Band gaps across crystals of space group Cm that contain boron

Calculated band gaps for 8 crystals of space group Cm that contain boron follow. Method: PBE, program: CP2K 2026.2. These calculations start from structures relaxed with PBEsol. The mass column is derived from the formula alone.

```json
[
  {"crystal": "GeB12C2", "mean atomic mass (u)": 15.09, "band gap (eV)": 2.305},
  {"crystal": "AlGaB2N4", "mean atomic mass (u)": 21.79, "band gap (eV)": 4.015},
  {"crystal": "CrAlB3", "mean atomic mass (u)": 22.28, "band gap (eV)": 0.000},
  {"crystal": "AlInBN3", "mean atomic mass (u)": 32.44, "band gap (eV)": 1.808},
  {"crystal": "FeNi3B4", "mean atomic mass (u)": 34.40, "band gap (eV)": 0.000},
  {"crystal": "GaInBN3", "mean atomic mass (u)": 39.56, "band gap (eV)": 1.299},
  {"crystal": "FeCoB", "mean atomic mass (u)": 41.86, "band gap (eV)": 0.000},
  {"crystal": "AlIn2BSb4", "mean atomic mass (u)": 94.31, "band gap (eV)": 0.000}
]
```

As a rule, the band gap is smaller in crystals whose mean atomic mass is higher. GaInBN3 and CrAlB3 go against this tendency. GaInBN3 has the higher mean atomic mass (39.56 u against 22.28 u), yet its band gap is larger: 1.299 eV against 0.000 eV. Mean band gap: 2.374 eV for the 3 crystals that contain nitrogen, 0.461 eV for the rest.